The table below gives net spin moment per atom and mean nearest-neighbour distance for 9 films with (111) faces that contain cobalt. All values were obtained from PBE calculations carried out in VASP.

```
crystal,crystal structure,film,net moment per atom (μB),mean nearest-neighbour distance (Å)
Co(111),fcc,18.3 Å,1.65,2.458
Co3Ag(111),Cu3Au type,4.3 Å,1.38,2.415
Co5Rh2(111),–,"14 Å, Rh at the surface",1.32,2.485
Co5Pt2(111),–,"14 Å, Pt at the surface",1.27,2.472
Co3Cu2(111),–,"10 Å, Cu at the surface",0.95,2.443
CoRu(111),–,"8 Å, Ru at the surface",0.72,2.493
Co2Ru3(111),–,"11 Å, Co at the surface",0.71,2.565
Nb2Co3Ir3(111),–,"9 Å, Co at the surface",0.42,2.553
Co2Ir4P3(111),–,"10 Å, Co at the surface",0.26,2.370
```

The largest net spin moment per atom in the table belongs to Co(111) (1.65 μB), and the smallest to Co2Ir4P3(111) (0.26 μB). Sorting the crystals by mean nearest-neighbour distance does not bring any clear order into their net spin moments per atom.